Computed volume per atom and band gap for crystals that contain cadmium

We calculated the volume per atom and band gap of 9 crystals that contain cadmium with PBE+D3, running the calculations in Quantum ESPRESSO. The table gathers the results.

| crystal | structure | volume per atom (Å³) | band gap (eV) |
|---|---|---|---|
| MgZnCdS3 | P3m1 | 22.4 | 1.8 |
| MgZnCdTe3 | P3m1 | 32.1 | 1.1 |
| Zn5CdTe6 | P3m1 | 29.5 | 0.9 |
| Cd4HgTe5 | Imm2 | 35.0 | 0.3 |
| Cd2TeSe | R3m | 31.7 | 0.2 |
| CdO | rock salt | 13.3 | 0.0 |
| ZnCdO2 | P4/mmm | 11.9 | 0.0 |
| CdS | WC type | 20.9 | 0.0 |
| MgZn2CdO4 | I4/mmm | 10.8 | 0.0 |

A crystal with a larger band gap will, more often than not, also have a larger volume per atom. MgZnCdS3 and Cd4HgTe5 run against this tendency. MgZnCdS3 has the larger band gap of the two (1.8 eV and 0.3 eV), while its volume per atom is smaller (22.4 Å³ and 35.0 Å³). Start by finding the ends of the range. Cd4HgTe5 has the largest volume per atom in the table, 35.0 Å³, and MgZn2CdO4 has the smallest volume per atom, 10.8 Å³.